**Data on sheets that contain sulfur: ionisation energy and electron affinity**

The values in this table are calculated ionisation energy and electron affinity for 9 sheets that contain sulfur, obtained with rev-vdW-DF2 as implemented in VASP. Geometries were taken from a prior relaxation with PBE+D3(BJ).

<table>
<tr><th>crystal</th><th>form</th><th>ionisation energy (eV)</th><th>electron affinity (eV)</th></tr>
<tr><td>WS2</td><td>3 layers</td><td>5.36</td><td>4.2</td></tr>
<tr><td>W2SeS3</td><td>single layer</td><td>5.72</td><td>3.9</td></tr>
<tr><td>Mo2SeS3</td><td>2 layers</td><td>5.85</td><td>4.6</td></tr>
<tr><td>MoS2</td><td>turned 180°, S over S</td><td>5.89</td><td>4.4</td></tr>
<tr><td>SnSeS</td><td>single layer</td><td>6.30</td><td>5.4</td></tr>
<tr><td>ZrS2</td><td>turned 180°, S over S</td><td>6.54</td><td>5.6</td></tr>
<tr><td>Bi2S3</td><td>single layer</td><td>6.59</td><td>5.5</td></tr>
<tr><td>ZrSnS4</td><td>3 layers</td><td>6.71</td><td>6.6</td></tr>
<tr><td>SnS2</td><td>5 layers</td><td>6.76</td><td>5.5</td></tr>
</table>

At 6.76 eV, the ionisation energy of SnS2 is the highest in the table. The lowest is that of WS2, at 5.36 eV. Crystals with a larger electron affinity mostly have a higher ionisation energy as well. ZrS2 and SnS2 go against this tendency. The electron affinity of ZrS2 is larger (5.6 eV against 5.5 eV), yet its ionisation energy is lower: 6.54 eV against 6.76 eV.